## Table of density of states near the Fermi level and volume per atom for crystals of the CsCl type

This table holds calculated values for 14 crystals of the CsCl type. It gives their density of states near the Fermi level and volume per atom. mBEEF in VASP was used.

```
crystal	DOS within 0.2 eV of the Fermi level (states/eV per atom)	volume per atom (Å³)
AlPt	0.3	14.0
GaPt	0.4	14.5
AlNi	0.4	11.6
FeCo	0.4	11.4
VRe	0.5	13.5
VMo	0.6	14.1
AlRu	0.7	13.0
VCr	0.9	11.9
CoNi	1.0	11.1
AgPt	1.2	15.9
CuPt	1.2	13.0
PtRu	1.3	14.3
AgRu	1.4	15.1
VRu	1.6	13.2
```

The volume per atom varies without a clear pattern as the density of states near the Fermi level changes. The 4 crystals that contain ruthenium have a mean density of states near the Fermi level of 1.2 states/eV per atom. The others have a mean of 0.7 states/eV per atom.